The minimum direct gap, density and volume per atom shown here were calculated for 6 crystals of space group R-3 that contain selenium with VASP 6.6.1 at the rev-vdW-DF2 level.

```
crystal	minimum direct gap (eV)	density (g/cm³)	volume per atom (Å³)
SnAsSe3	0.4	5.0	28.487
CdPSe3	1.3	5.1	24.726
Se	1.0	5.1	25.942
AgBiP2Se6	1.2	5.5	25.520
MnPSe3	0.9	4.8	22.550
NiPSe3	0.3	5.2	20.910
```

Knowing the minimum direct gap of a crystal in this table says little about its volume per atom. The volume per atom ranges from 20.910 Å³ for NiPSe3 to 28.487 Å³ for SnAsSe3.